For 8 crystals of space group P3m1 that contain carbon, density of states near the Fermi level and elastic constant C12 were calculated with PBEsol in Quantum ESPRESSO. The table sums up what came out. Keep in mind that the mean atomic mass is taken from the formula rather than calculated.

```
crystal  DOS within 0.2 eV of the Fermi level (states/eV per atom)  mean atomic mass (u)  C12 (GPa)
SiC                                                            0.3                  20.0       87.8
TiSi2C3                                                        0.3                  23.3      113.1
MoSi3C4                                                        0.2                  28.5      135.9
NbSi2C3                                                        0.5                  30.9      120.7
WSi3C4                                                         0.2                  39.5      132.9
TiWC                                                           0.3                  81.2      172.3
TaNbC                                                          0.3                  95.3      159.5
TaWC                                                           0.3                 125.6      149.2
```

In most cases a higher mean atomic mass goes along with a higher elastic constant C12. TaWC and TiWC are a case where it does not hold. TaWC has 125.6 u for mean atomic mass and TiWC has 81.2 u, yet the elastic constant C12 of TaWC is lower, at 149.2 GPa against 172.3 GPa. The 5 crystals that contain silicon have a mean elastic constant C12 of 118.1 GPa, against 160.3 GPa for the rest.